Here we compare 8 crystals of space group Pmc2_1 by their lattice parameter b and lattice parameter c. Every value comes from an optB88-vdW calculation in VASP 6.6.1.

```
crystal   b (Å)   c (Å)
ZnBeTe2  7.2398  6.8841
TiPtGe2  6.3799  6.1303
ZnBeS2   6.3286  5.9887
PdRuGe2  6.5920  5.8867
PdPtGe2  6.2579  5.8625
PdIrGe2  6.3324  5.6354
NiPtGe2  6.0968  5.6016
CoNiGe2  5.9643  5.2873
```

Between CoNiGe2, at 5.9643 Å, and ZnBeTe2, at 7.2398 Å, lie the lattice parameters b of all the other crystals. Crystals with a larger lattice parameter b mostly have a larger lattice parameter c as well. The trend does not hold for PdRuGe2 and TiPtGe2. The lattice parameter b of PdRuGe2 (6.5920 Å) exceeds that of TiPtGe2 (6.3799 Å), while the lattice parameter c of PdRuGe2 (5.8867 Å) is smaller than the 6.1303 Å of TiPtGe2.